For each of 10 crystals of four elements, we calculated the band gap, effective electron mass and effective hole mass with LDA, using GPAW, and the results are collected in the table below. Before these calculations, the structures had been relaxed with another method, PBEsol.

```
crystal             band gap (eV)  electron mass (mₑ)  hole mass (mₑ)
Sr2MgZnF8 (P4/mmm)          4.204                0.59           1.986
Li2TiGeO5 (P4/nmm)          3.522                2.36           1.470
SrCaMg2O8 (P-1)             2.887                1.71           1.373
ZrHfPb2O6 (P4mm)            2.081                0.32           0.561
ZrSiGe4N8 (R3m)             1.857                0.26           0.788
SiGeSn2O8 (Imm2)            1.615                0.24           1.365
MgScSe2I (I-4m2)            1.490                0.59           1.173
AlGaInN3 (P3m1)             0.792                0.16           0.587
MgZn2CdO4 (Pm)              0.637                0.15           0.456
Ga2In2AsP3 (Amm2)           0.481                0.05           0.103
```

As a rule, though not without exceptions, the crystals whose band gap is larger also have a larger effective electron mass. ZrSiGe4N8 and MgScSe2I are an example that does not fit. Although the band gap of ZrSiGe4N8 is larger (1.857 eV, versus 1.490 eV for MgScSe2I), its effective electron mass is smaller (0.26 mₑ, versus 0.59 mₑ). The band gaps here come from LDA, which usually gives values smaller than measured ones.